Values of formation energy, mean nearest-neighbour distance and density for 9 crystals of four elements follow. They were calculated with r2SCAN in VASP 6.6.1.

<table>
<tr><th>crystal</th><th>structure</th><th>formation energy (eV/atom)</th><th>mean nearest-neighbour distance (Å)</th><th>density (g/cm³)</th></tr>
<tr><td>MgZn6CdO8</td><td>Cm</td><td>-1.744</td><td>1.983</td><td>5.508</td></tr>
<tr><td>ZrHf2GeO8</td><td>C222</td><td>-3.286</td><td>1.974</td><td>6.863</td></tr>
<tr><td>Ba3HfTi2O9</td><td>P-3m1</td><td>-3.549</td><td>2.167</td><td>6.910</td></tr>
<tr><td>Al4GaAsP4</td><td>R3m</td><td>-0.672</td><td>2.374</td><td>2.992</td></tr>
<tr><td>NaCuH2S2</td><td>Pm</td><td>-0.502</td><td>1.713</td><td>2.640</td></tr>
<tr><td>Sr2HfTaO6</td><td>I4/m</td><td>-3.423</td><td>2.154</td><td>7.837</td></tr>
<tr><td>ThLaW2B8</td><td>Amm2</td><td>-0.524</td><td>2.061</td><td>9.952</td></tr>
<tr><td>HfTiNb2N4</td><td>P2/m</td><td>-1.592</td><td>2.172</td><td>9.123</td></tr>
<tr><td>Ga2AgAuS4</td><td>P222_1</td><td>-0.548</td><td>2.325</td><td>5.534</td></tr>
</table>

Of all entries, Al4GaAsP4 has the largest mean nearest-neighbour distance and NaCuH2S2 the smallest mean nearest-neighbour distance, at 2.374 Å and 1.713 Å. No clear link between density and mean nearest-neighbour distance appears in these data.